## The density and density of states near the Fermi level of crystals of space group Pm as calculated

Below are 15 crystals of space group Pm with their density and density of states near the Fermi level. All values are calculated, with PBEsol in VASP.

| crystal | density (g/cm³) | DOS within 0.2 eV of the Fermi level (states/eV per atom) |
|---|---|---|
| GaIn2BSb4 | 5.9 | 0.1 |
| Ta2WCN2 | 14.5 | 0.1 |
| GaInSbN | 6.1 | 0.2 |
| NiPd2IrSi4 | 8.7 | 0.2 |
| PdPt3Si4 | 11.3 | 0.2 |
| NiPdIr2Ge4 | 11.6 | 0.2 |
| Cd3Ni4Si3 | 7.5 | 0.3 |
| ZrTi3Si2Ge2 | 5.7 | 0.4 |
| HfNb2NiSi4 | 7.5 | 0.4 |
| PdPtTe2Se2 | 9.1 | 0.4 |
| Ti2Ni3PtSi2 | 8.5 | 0.5 |
| ZrNiPd2Ge4 | 8.4 | 0.5 |
| ScVAlAs | 5.0 | 0.5 |
| VNi2PtSi4 | 7.3 | 0.5 |
| MnFe3NiPt | 11.3 | 1.3 |

In this table the highest density belongs to Ta2WCN2, with 14.5 g/cm³, and the lowest density to ScVAlAs, with 5.0 g/cm³. There is no clear tendency linking the density of states near the Fermi level with the density among these crystals.

I cannot tell from these calculations whether every crystal listed here can be made. Some are known only on paper.